**Lattice parameter b, lattice parameter a and density of crystals of space group P4/mmm**

Below are 6 crystals of space group P4/mmm with their lattice parameter b, lattice parameter a and density. I computed every value in VASP at the r2SCAN level.

| crystal | b (Å) | a (Å) | density (g/cm³) |
|---|---|---|---|
| Ti3GeSnC3 | 3.313 | 3.3075 | 6.0 |
| VGa | 3.723 | 3.7220 | 7.3 |
| Zn2TeSe | 3.919 | 3.9049 | 6.6 |
| Mn2TeSe | 3.994 | 3.9932 | 5.8 |
| Sr2HfNbO6 | 4.070 | 4.0699 | 6.7 |
| Hg2TeSe | 4.200 | 4.1953 | 9.7 |

In this table Hg2TeSe reaches the largest lattice parameter b, 4.200 Å, while Ti3GeSnC3 has the smallest lattice parameter b, 3.313 Å. Sorted by lattice parameter b, the crystals stand in exactly the same order as sorted by lattice parameter a, without exception. The 3 crystals that contain selenium have a mean lattice parameter b of 4.038 Å, the others one of 3.702 Å.